The following table collects the calculated longitudinal speed of sound and mean nearest-neighbour distance of 14 crystals that contain vanadium. The calculations were carried out in Quantum ESPRESSO 7.5 at the PBEsol level.

| crystal | structure | longitudinal speed of sound (km/s) | mean nearest-neighbour distance (Å) |
|---|---|---|---|
| VMo | CsCl type | 6.3 | 2.6275 |
| V2W | cubic Laves | 5.8 | 2.5866 |
| VInFe2 | Heusler | 6.1 | 2.5460 |
| VFe | CsCl type | 6.3 | 2.4586 |
| Ta3VC4 | Cmmm | 7.1 | 2.1709 |
| TaV2N3 | P-6m2 | 8.5 | 2.0900 |
| ScV2BrN2 | P-6m2 | 6.8 | 2.0873 |
| TiVC | P4/nmm | 8.5 | 2.0095 |
| Hf2VB6 | R-3m | 7.8 | 1.9807 |
| VBS4 | I-4 | 3.8 | 1.9640 |
| MgTaVO6 | Cm | 5.2 | 1.8167 |
| Li3VO4 | I-42m | 6.6 | 1.8062 |
| VInO4 | Cmcm | 5.4 | 1.7773 |
| ScVO4 | Cmcm | 6.6 | 1.7671 |

For the crystals in the table, the mean nearest-neighbour distance does not follow the longitudinal speed of sound in any evident way.